**Computed density of states near the Fermi level and outward shift of the neighbours of point defects in crystals that contain iridium**

Here are the density of states near the Fermi level and outward shift of the neighbours for 7 point defects in crystals that contain iridium. All values were calculated with r2SCAN, using the unnamed code.

| crystal | crystal structure | defect | DOS within 0.4 eV of the Fermi level (states/eV per atom) | mean outward shift of neighbours (Å) |
|---|---|---|---|---|
| IrO2 | P4_2/mnm | Ir vacancy, cell of 23 atoms | 0.514 | 0.11 |
| Nb3Ir | Pm-3n | Nb-on-Ir antisite, cell of 32 atoms | 0.705 | 0.02 |
| Zr2PtIr3Si4 | P-4m2 | Zr vacancy, cell of 29 atoms | 0.400 | 0.00 |
| Al4CoIr2 | R-3m | Al vacancy (11-fold site), cell of 27 atoms | 0.535 | -0.01 |
| Ti2Al2NiCu2Ir | P-4m2 | Ni-on-Cu antisite (site 2 of 2), cell of 32 atoms | 0.557 | -0.01 |
| Ir4SiGe3 | R3 | Si-on-Ge antisite, cell of 32 atoms | 0.172 | -0.03 |
| Ti5Ir6Mo | Pm | Ir vacancy (site 4 of 6), cell of 23 atoms | 0.607 | -0.04 |

I don't see a clear connection between the density of states near the Fermi level and the outward shift of the neighbours in these results. Of all the crystals here, the Ir vacancy in IrO2 has the largest outward shift of the neighbours (0.11 Å), while the Ir vacancy in Ti5Ir6Mo has the smallest (-0.04 Å).